The table lists 8 films that contain calcium. For each, the work function and mean nearest-neighbour distance come from PBEsol calculations run in the unnamed code.

```
crystal,crystal structure,film,work function (eV),mean nearest-neighbour distance (Å)
CaVO3(100),–,"8 Å, O at the surface",3.741,1.9243
Ca4Bi2O(100),I4/mmm,11.7 Å,3.317,2.6691
Sr2Ca2BiSbO(100),I4mm,7.1 Å,3.313,2.7193
CaAlGa(10-10),–,"8 Å, Al at the surface",4.459,2.8110
CaSb2(100),Cmcm,6.8 Å,3.740,3.0621
SrCaSb(100),I4/mmm,12.1 Å,2.890,3.2513
CaLa2Lu3(11-20),–,"11 Å, Ca at the surface",2.842,3.3447
Ba2Sr6Ca(10-11),–,"10 Å, Ca at the surface",2.576,3.9588
```

Of the crystals in the table, CaAlGa(10-10) has the largest work function, 4.459 eV, and Ba2Sr6Ca(10-11) the smallest work function, 2.576 eV. The work function and the mean nearest-neighbour distance mostly run opposite: where the work function is larger, the mean nearest-neighbour distance tends to be smaller. Not every pair follows the tendency. CaAlGa(10-10) has a larger work function than Ca4Bi2O(100) (4.459 eV against 3.317 eV), yet its mean nearest-neighbour distance of 2.8110 Å is larger than the 2.6691 Å of Ca4Bi2O(100). CaSb2(100) is another exception. Its work function is larger than that of Sr2Ca2BiSbO(100) (3.740 eV against 3.313 eV), yet its mean nearest-neighbour distance is larger (3.0621 Å against 2.7193 Å).